**Band gaps of crystals that contain phosphorus**

For 9 crystals that contain phosphorus I give here the band gaps. The values come from my own calculations with HSE06, run in the unnamed plane-wave code. The structures used here had been relaxed beforehand with rVV10, not with the method of the calculations themselves. The mean atomic mass in the table is not a result of the calculations. It follows directly from the formula.

| crystal | mean atomic mass (u) | band gap (eV) |
|---|---|---|
| BP (Fmm2) | 20.89 | 0.59 |
| ScB3P4 (Amm2) | 25.16 | 0.00 |
| BP (P6_3/mmc) | 20.89 | 0.40 |
| GaBP2 (P-6m2) | 35.62 | 0.69 |
| BP (P-6m2) | 20.89 | 1.12 |
| PbP (C2/m) | 119.09 | 0.00 |
| CrPS4 (C2/m) | 35.20 | 2.02 |
| NiPS4 (C2/m) | 36.32 | 0.00 |
| VFeP2S6 (C2) | 36.11 | 2.32 |

Compare GaBP2 and CrPS4: similar mean atomic mass, 35.62 u and 35.20 u, but distinctly different band gap, 0.69 eV and 2.02 eV. In this table the mean atomic mass and the band gap show no clear relation. A mean band gap of 1.45 eV for the 3 crystals that contain sulfur stands against a mean of 0.47 eV for all others.